**Table of minimum direct gap and volume per atom for crystals that contain magnesium**

For 10 crystals that contain magnesium, the minimum direct gap and volume per atom were calculated with PBE using the unnamed plane-wave code, and the results are given below.

| crystal | structure | minimum direct gap (eV) | volume per atom (Å³) |
|---|---|---|---|
| Mg3AlGaO6 | R3m | 2.94 | 11.17 |
| Mg3CdO4 | Pm | 1.76 | 13.29 |
| Mg2WGeO6 | R3 | 2.05 | 11.44 |
| MgZn6O7 | C2/m | 1.27 | 10.08 |
| Mg6ZnO7 | R-3m | 3.34 | 9.70 |
| MgZn2PbTe4 | P-4m2 | 1.30 | 34.99 |
| MgCo2O4 | Pmmn | 0.65 | 9.78 |
| MgZn3O4 | Pm | 1.27 | 12.29 |
| Mg3CdHgSe5 | Imm2 | 1.12 | 28.18 |
| Mg6Te2SeS3 | P31m | 1.95 | 27.15 |

The data give no sign of a clear connection between minimum direct gap and volume per atom.